The table holds calculated band gaps. It covers 7 crystals with the cubic perovskite structure. The method is LAK, and the program is VASP 6.6.1. Before these calculations, all structures had been relaxed with r2SCAN. Mean atomic masses were not calculated by the method. They are taken from the formula.

| crystal | mean atomic mass (u) | band gap (eV) |
|---|---|---|
| NaNiF3 | 28 | 3.68 |
| SrTiO3 | 37 | 2.45 |
| NaNbO3 | 33 | 2.25 |
| CsSnBr3 | 98 | 0.82 |
| KCdI3 | 106 | 0.42 |
| BaNbO3 | 56 | 0.00 |
| BiFeO3 | 63 | 0.00 |

Where the band gap is larger, the mean atomic mass is usually lower. CsSnBr3 and BaNbO3 are one exception to this. The band gap of CsSnBr3 is larger (0.82 eV against 0.00 eV). Its mean atomic mass is higher (98 u against 56 u).